Point defects in crystals that contain silicon compared by maximum shift of a host atom and defect formation energy

The table lists the maximum shift of a host atom and defect formation energy of 18 point defects in crystals that contain silicon. All values were calculated with SevenNet-0 in SevenNet.

| crystal | crystal structure | defect | max. shift of a host atom (Å) | defect formation energy (eV) |
|---|---|---|---|---|
| Si2GeSn3N8 | Pm | Sn-on-Si antisite (site 2 of 2), cell of 28 atoms | 0.32 | 3.2 |
| LuTaSi2O8 | I-4 | O vacancy (site 1 of 2), cell of 23 atoms | 0.21 | 5.8 |
| SiGe2Sn | P-4m2 | Si vacancy, cell of 31 atoms | 0.32 | 1.1 |
| Ti2Pt2SiGe | R3m | Pt vacancy (next to 3 Ge, 1 Si and 4 Ti), cell of 23 atoms | 0.29 | 2.3 |
| SiGe3Sn2 | P3m1 | Ge vacancy (next to 1 Ge and 3 Si), cell of 23 atoms | 2.10 | 0.6 |
| SiGe | P3m1 | Ge interstitial, +1.5% biaxial strain in the (0001) plane, cell of 25 atoms | 1.27 | 2.2 |
| Si5SnC6 | R3 | Si vacancy (site 3 of 3), cell of 23 atoms | 0.19 | 8.0 |
| PtSi | Pnma | Si-on-Pt antisite, cell of 32 atoms | 0.33 | 3.3 |
| CoNiSi4 | P4/mmm | Ni vacancy, cell of 23 atoms | 0.08 | 1.9 |
| LaTaSi2O8 | I-4m2 | Si vacancy (site 2 of 2), cell of 47 atoms | 0.47 | 8.8 |
| SiGe5 | P3m1 | Si vacancy, cell of 23 atoms | 1.96 | 1.0 |
| Sc2TiSiO7 | Cm | O vacancy (site 4 of 5), cell of 32 atoms | 0.29 | 6.6 |
| SiC | P3m1 | F interstitial, cell of 41 atoms | 0.08 | 1.1 |
| SiGeN2O | Cm | O vacancy (next to 2 Ge), cell of 29 atoms | 0.28 | 3.7 |
| Si3Ge3N8 | R3 | N vacancy (next to 3 Ge), cell of 27 atoms | 0.18 | 1.5 |
| MoSiGe | I4mm | Mo vacancy, cell of 26 atoms | 0.11 | 1.9 |
| Si3GeSnC3 | P3m1 | Ge-on-Si antisite (site 3 of 3), cell of 32 atoms | 0.09 | 1.1 |
| SiGeSn2O8 | Pm | Sn-on-Ge antisite, cell of 48 atoms | 0.13 | 0.1 |

No clear trend connects the maximum shift of a host atom with the defect formation energy in this set.

The energies are for neutral defects. Atoms are taken from or given to the pure elements.